For 11 crystals that contain barium, the densities of states near the Fermi level were calculated with PBE in SIESTA 5.4.2. The values are collected in the following table. The structures were taken from an earlier relaxation with PBEsol. The mean atomic mass requires no calculation, since it is determined by the formula alone.

```
crystal             DOS within 0.2 eV of the Fermi level (states/eV per atom)  mean atomic mass (u)
BaIr2Bi2 (I4/mmm)                                                        0.56                 187.9
Ba2ZrTiTe6 (P-3m1)                                                       0.45                 117.9
BaGe2 (I4_1/amd)                                                         0.37                  94.2
BaTaS3 (P6_3/mmc)                                                        0.28                  82.9
BaCo2As2 (I4/mmm)                                                        0.96                  81.0
BaHfMnWO6 (F-43m)                                                        0.47                  65.1
BaFe2P2 (I4/mmm)                                                         0.51                  62.2
Ba2TiTaO6 (Fm-3m)                                                        0.22                  59.9
Ba2TiNbO6 (P4/mmm)                                                       0.20                  51.1
BaLi4La (F-43m)                                                          1.14                  50.7
Ba2MnFeO6 (P4/mmm)                                                       0.28                  48.1
```

- Of all entries, BaLi4La shows the highest density of states near the Fermi level and Ba2TiNbO6 the lowest, with values of 1.14 states/eV per atom and 0.20 states/eV per atom.
- The mean atomic mass and the density of states near the Fermi level show no clear relation in this table.
- Averaged over the 4 crystals that contain oxygen, the density of states near the Fermi level is 0.29 states/eV per atom. For the remaining crystals the mean is 0.61 states/eV per atom.

These calculations leave open whether every crystal listed can be made, and several exist only on paper.